## Debye temperature and volume per atom of crystals of space group Cc

The Debye temperature and volume per atom given here for 11 crystals of space group Cc are results of PBEsol calculations carried out with the unnamed plane-wave code.

```json
[
  {"crystal": "AlGaInN3", "elastic Debye temperature (K)": 569.7, "volume per atom (Å³)": 12.2},
  {"crystal": "Sc4Ga2Ge3O15", "elastic Debye temperature (K)": 540.8, "volume per atom (Å³)": 12.1},
  {"crystal": "Ge2SnN4", "elastic Debye temperature (K)": 480.5, "volume per atom (Å³)": 12.4},
  {"crystal": "GaCuSeS", "elastic Debye temperature (K)": 318.8, "volume per atom (Å³)": 19.8},
  {"crystal": "GaIn2AsP2", "elastic Debye temperature (K)": 306.0, "volume per atom (Å³)": 24.3},
  {"crystal": "GaCuTeS", "elastic Debye temperature (K)": 283.8, "volume per atom (Å³)": 22.1},
  {"crystal": "Al2TeSeS", "elastic Debye temperature (K)": 247.1, "volume per atom (Å³)": 26.3},
  {"crystal": "ZnBeCdTe3", "elastic Debye temperature (K)": 222.8, "volume per atom (Å³)": 27.6},
  {"crystal": "MgAg2SnTe3S", "elastic Debye temperature (K)": 167.3, "volume per atom (Å³)": 29.9},
  {"crystal": "CdAg2SnTe3S", "elastic Debye temperature (K)": 163.5, "volume per atom (Å³)": 30.2},
  {"crystal": "Ag2HgSnTe3S", "elastic Debye temperature (K)": 155.1, "volume per atom (Å³)": 30.4}
]
```

- The highest Debye temperature in the table is found for AlGaInN3 (569.7 K), the lowest for Ag2HgSnTe3S (155.1 K).
- The volume per atom mostly decreases as the Debye temperature increases.
- AlGaInN3 does not follow this tendency. Compared with Sc4Ga2Ge3O15, it has the higher Debye temperature (569.7 K against 540.8 K), but the larger volume per atom (12.2 Å³ against 12.1 Å³).
- The mean Debye temperature is 206.6 K for the 6 crystals that contain tellurium and 443.2 K for all others in the table.